This section collects band gaps for 10 crystals of space group Pmm2 that contain sulfur. The values are results of r2SCAN+rVV10 calculations carried out with VASP 6.6.1. Before these calculations, all structures were relaxed with PBE. Unlike the other columns, the mean atomic mass is taken from the formula and not from the calculations.

| crystal | mean atomic mass (u) | band gap (eV) |
|---|---|---|
| CdHg3Te3S | 141.13 | 0.000 |
| CdPb3Te3S | 143.61 | 0.570 |
| Cd4Te2SeS | 101.98 | 0.808 |
| ZnCd3Te2SeS | 96.11 | 0.855 |
| Zn2Cd2Te2SeS | 90.23 | 0.867 |
| Zn3CdTe3S | 90.43 | 0.929 |
| Zn3CdTe2SeS | 84.35 | 1.114 |
| Zn4Te2SeS | 78.47 | 1.306 |
| MgCd2SnS4 | 62.01 | 1.433 |
| Mg3CdTe3S | 75.02 | 1.871 |

The mean atomic mass and the band gap tend to move in opposite directions: a higher mean atomic mass usually comes with a smaller band gap. Not every pair follows the rule. For CdPb3Te3S the mean atomic mass is 143.61 u and for CdHg3Te3S it is 141.13 u, yet the band gap of CdPb3Te3S (0.570 eV) is larger than that of CdHg3Te3S (0.000 eV). Of all entries, CdHg3Te3S shows the smallest band gap, 0.000 eV, and Mg3CdTe3S the largest, 1.871 eV.